# Calculated distance to the site's neighbours, maximum atomic spin moment, maximum gap near the Fermi level and change in volume per atom of point defects in crystals that contain oxygen

The distance to the site's neighbours, maximum atomic spin moment, maximum gap near the Fermi level and change in volume per atom given here for 9 point defects in crystals that contain oxygen are results of PBE0 calculations run in the unnamed code.

| crystal | crystal structure | defect | mean distance to neighbours (Å) | max. spin moment of an atom (μB) | max. gap near the Fermi level (eV) | change in volume (%) |
|---|---|---|---|---|---|---|
| LiC2O2 | C2/m | P-doped, cell of 50 atoms | 1.51 | 0.125 | 2.6 | 3.5 |
| CaTa4O11 | P6_322 | Zr-doped, cell of 32 atoms | 2.08 | 0.445 | 2.9 | 2.3 |
| CaTiGeO5 | C2/c | Ga-doped, cell of 32 atoms | 1.83 | 0.350 | 3.6 | 1.3 |
| Ca2SiO4 | I4/mmm | H-doped, cell of 35 atoms | 1.84 | 0.106 | 4.9 | 1.1 |
| SrTiO3 | I4/mcm | Li-doped, cell of 40 atoms | 2.03 | 0.430 | 2.5 | 0.9 |
| SrRuTeO6 | P312 | N-doped, cell of 27 atoms | 1.91 | 1.333 | 2.5 | 0.5 |
| SrLu2O4 | Cmcm | In-doped, cell of 28 atoms | 2.63 | 0.192 | 2.0 | 0.2 |
| In2O3 | R-3c | 6.25% Au | 2.21 | 0.952 | 2.3 | 0.2 |
| Cu2GeO4 | I4_1/amd | Si-doped, cell of 28 atoms | 1.65 | 0.764 | 4.0 | −0.8 |

H-doped Ca2SiO4 has the largest maximum gap near the Fermi level in the set, 4.9 eV, while In-doped SrLu2O4 has the smallest maximum gap near the Fermi level, 2.0 eV. As a tendency, the distance to the site's neighbours and the maximum gap near the Fermi level move in opposite directions. H-doped Ca2SiO4 has a larger distance to the site's neighbours than P-doped LiC2O2, 1.84 Å against 1.51 Å. Its maximum gap near the Fermi level is nevertheless larger, 4.9 eV against 2.6 eV.